Density of states near the Fermi level and substitution energy of aluminium-doped crystals that contain germanium

Calculations with PBEsol in VASP 6.6.1 give the density of states near the Fermi level and substitution energy of the 13 aluminium-doped crystals that contain germanium listed in the table below.

| crystal | crystal structure | defect | DOS within 0.4 eV of the Fermi level (states/eV per atom) | substitution energy (eV) |
|---|---|---|---|---|
| Hf4Co7Ge6 | Im-3m | Al-doped, cell of 34 atoms | 0.56 | 2.084 |
| Si6GeC3 | Cm | Al-doped, cell of 30 atoms | 0.16 | 1.238 |
| Si4GeC3 | P-43m | Al-doped, cell of 32 atoms | 0.19 | 0.439 |
| Ti8Si7Ge | Pmmm | Al-doped, cell of 32 atoms | 0.60 | 0.276 |
| W3Si5Ge | Cm | Al-doped, cell of 27 atoms | 0.18 | 0.212 |
| Si4Ge5Sn | R3m | Al-doped, cell of 30 atoms | 0.11 | 0.195 |
| Ge | R-3 | Al-doped, cell of 32 atoms | 0.16 | 0.151 |
| TaSi3Ge2C2 | Cm | Al-doped, cell of 24 atoms | 0.22 | 0.129 |
| Ti4Si3Ge | Fmmm | Al-doped, cell of 32 atoms | 0.60 | 0.094 |
| WSiGe | I4mm | Al-doped, cell of 27 atoms | 0.21 | 0.039 |
| TaGe2 | P6_222 | Al-doped, cell of 27 atoms | 0.32 | -0.237 |
| Pd6Si2Ge | P-62m | Al-doped, cell of 27 atoms | 0.25 | -0.261 |
| PdGe | Pnma | Al-doped, cell of 32 atoms | 0.27 | -0.653 |

For the crystals at hand, the density of states near the Fermi level does not follow the substitution energy in any recognisable way. The highest substitution energy in the table belongs to Al-doped Hf4Co7Ge6 (2.084 eV), the lowest to Al-doped PdGe (-0.653 eV).

The defect energies assume neutral defects, with atoms exchanged with the pure elements.